Listed below are 8 crystals of space group P3m1 that contain platinum together with their shear modulus, elastic constant C33 and elastic constant C44, as obtained from calculations with PET-OMat-S in UPET. The mean atomic mass is obtained from the formula of each compound and is therefore not an outcome of the calculations.

| crystal | shear modulus (GPa) | C33 (GPa) | C44 (GPa) | mean atomic mass (u) |
|---|---|---|---|---|
| Al3NiPt | 76.20 | 287.95 | 79 | 67 |
| Co5Ni4Pt | 90.88 | 345.25 | 71 | 72 |
| Ni3Pt2Si3Ge2 | 13.02 | 164.31 | 25 | 80 |
| AlNiPt | 59.46 | 333.98 | 61 | 94 |
| Mn3Co2PtSb3 | 42.70 | 180.24 | 45 | 94 |
| Al6Pt3Ir | 72.68 | 268.84 | 78 | 94 |
| Ti3Pt3SiGe2 | 59.51 | 264.50 | 53 | 100 |
| AlPtIr | 92.58 | 423.69 | 72 | 138 |

Crystals with a higher elastic constant C33 tend to have a higher shear modulus as well, although the relation is not strict. Against this tendency, AlNiPt has a higher elastic constant C33 than Al6Pt3Ir (333.98 GPa and 268.84 GPa) but a lower shear modulus (59.46 GPa and 72.68 GPa). The highest shear modulus in the table belongs to AlPtIr (92.58 GPa), whereas the lowest shear modulus is found for Ni3Pt2Si3Ge2 (13.02 GPa).